### Computed volume per atom and minimum optical phonon frequency across crystals that contain sodium

The table lists the volume per atom and minimum optical phonon frequency of 19 crystals that contain sodium, calculated with PET-OMAD-S in UPET.

```
crystal    structure  volume per atom (Å³)  min. optical phonon at Γ (cm⁻¹)
NaLiC2          Imm2                15.094                           148.15
NaAlSi        P4/nmm                20.545                           123.75
NaN3            R-3m                14.651                           119.76
Na2MoO4       spinel                13.484                           110.61
NaV2BiO7          C2                15.047                            86.49
BaNaAl8         Cmmm                22.087                            71.75
Na3PSe4        I-43m                23.630                            59.02
Cs2NaYF6       Fm-3m                18.294                            58.95
NaLiC2            C2                15.055                            57.84
Na2Zn3Te4      P-43m                29.577                            52.12
Na2Mg3Te4      P-43m                33.386                            51.02
Na2HgCl3       P-3m1                23.628                            44.61
NaYBi6        P4/mmm                29.121                            37.29
NaAg2SbS4      I-42m                24.521                            33.89
NaAgTe        P4/nmm                24.897                            27.62
KNaHgTe2       P-4m2                36.318                            22.68
Na4Au2TeC       Amm2                23.494                            19.19
Na3I2Br       P4/mmm                29.548                           -40.35
NaLiBr2       P4/mmm                22.776                          -148.42
```

NaLiC2 (Imm2) has the highest minimum optical phonon frequency (148.15 cm⁻¹), while NaLiBr2 has the lowest minimum optical phonon frequency (-148.42 cm⁻¹). The volume per atom and the minimum optical phonon frequency broadly run in opposite directions: crystals with a larger volume per atom generally have a lower minimum optical phonon frequency. Compare Na2Zn3Te4 with NaLiBr2: the volume per atom is 29.577 Å³ against 22.776 Å³, so larger for Na2Zn3Te4, while the minimum optical phonon frequency of Na2Zn3Te4 is higher, 52.12 cm⁻¹ against -148.42 cm⁻¹. Negative entries in the phonon table denote imaginary frequencies, which indicate that the structure is not stable in this form.